**Calculated change in volume per atom and maximum atomic spin moment for point defects in crystals that contain silver**

VASP 6.6.1 was used to calculate change in volume per atom and maximum atomic spin moment at the LDA level for 7 point defects in crystals that contain silver, and the table reports the values obtained.

| crystal | crystal structure | defect | change in volume (%) | max. spin moment of an atom (μB) |
|---|---|---|---|---|
| Ag2SiTeO6 | R3 | Bi-doped, cell of 40 atoms | 2.91 | 0.113 |
| Mn2AlAg | P4/mmm | 6.25% Cu | -0.08 | 2.577 |
| Ag | P6_3/mmc | Co-doped, cell of 36 atoms | -0.99 | 1.442 |
| Cu2AgSn | P2_1/m | 25% Fe | -1.10 | 1.839 |
| AgAuF4 | I4/mcm | 6.25% O | -1.63 | 0.275 |
| LiAgCl2 | I4_1/amd | Ni-doped, cell of 32 atoms | -1.72 | 0.809 |
| Ag3SbS3 | R3c | Ti-doped, cell of 28 atoms | -2.86 | 0.562 |

The largest value of change in volume per atom is found for Bi-doped Ag2SiTeO6, the smallest for Ti-doped Ag3SbS3. The two values are 2.91 % and -2.86 %. Sorting the entries by change in volume per atom does not produce any recognizable order in maximum atomic spin moment.